# Results for point defects in crystals that contain nitrogen: distance to the site's neighbours, change in volume per atom and maximum gap near the Fermi level

For 12 point defects in crystals that contain nitrogen, distance to the site's neighbours, change in volume per atom and maximum gap near the Fermi level were calculated with r2SCAN in VASP 6.6.1 and are tabulated below.

```
crystal    crystal structure                      defect  mean distance to neighbours (Å)  change in volume (%)  max. gap near the Fermi level (eV)
Y6ScGaN8                C2/m                     12.5% O                             2.54                   1.5                               1.032
GaN              zinc blende  Se-doped, cell of 32 atoms                             2.37                   5.6                               1.616
Sc4AlN5                 Immm                       20% O                             2.26                  -0.4                               0.959
Al2GaInN4              P-42m  Hg-doped, cell of 32 atoms                             2.26                   3.1                               1.319
Sc4InN5                 R-3m                      25% Hf                             2.24                  -0.1                               0.446
Sc3Al2N5                R-3m   C-doped, cell of 40 atoms                             2.17                   0.7                               0.674
GaIn2N3                 P3m1  Zn-doped, cell of 24 atoms                             2.04                  -2.4                               0.344
Si3Ge3N8                 P-6  Sb-doped, cell of 28 atoms                             2.03                   4.2                               1.860
Ge3N4                  I-43d  Hf-doped, cell of 28 atoms                             2.02                   2.6                               2.155
Ge2SiN4                  R3m  Ga-doped, cell of 28 atoms                             1.93                   2.3                               2.753
Si3N4                 P6_3/m  Cr-doped, cell of 28 atoms                             1.84                   1.8                               1.304
Si5GeN8                   Pm   C-doped, cell of 28 atoms                             1.81                   1.3                               2.901
```

Broadly, a crystal with a larger change in volume per atom also has a larger maximum gap near the Fermi level. This does not hold for Hg-doped Al2GaInN4 and C-doped Si5GeN8. Although Hg-doped Al2GaInN4 has the larger change in volume per atom (3.1 % against 1.3 %), its maximum gap near the Fermi level of 1.319 eV is smaller than the 2.901 eV of C-doped Si5GeN8. The 4 crystals that contain germanium have a mean maximum gap near the Fermi level of 2.417 eV, the others one of 0.962 eV.